**Density of states near the Fermi level and Fermi velocity of crystals that contain tellurium**

The following table covers 6 crystals that contain tellurium and gives their density of states near the Fermi level and Fermi velocity as calculated with PBEsol in FLEUR MaX-R8.1. Before these runs, r2SCAN relaxes each crystal structure. The calculations do not produce the mean atomic mass. The formula determines it.

```
crystal	DOS within 0.2 eV of the Fermi level (states/eV per atom)	mean atomic mass (u)	mean Fermi velocity (×10⁵ m/s)
LaTe (rock salt)	0.74	133	6.02
GaAuTeSe (P4mm)	0.46	118	6.79
GaSnTe2 (P4/mmm)	0.54	111	5.68
CuTe (zinc blende)	0.75	96	6.22
FeTe (NiAs type)	1.13	92	2.60
TiTe (NiAs type)	0.79	88	2.05
```

The Fermi velocity ranges from 2.05 ×10⁵ m/s for TiTe up to 6.79 ×10⁵ m/s for GaAuTeSe. In general, where the mean atomic mass is higher, the Fermi velocity is higher too. The trend fails for LaTe against GaAuTeSe: LaTe leads in mean atomic mass (133 u against 118 u), but its Fermi velocity is lower (6.02 ×10⁵ m/s against 6.79 ×10⁵ m/s).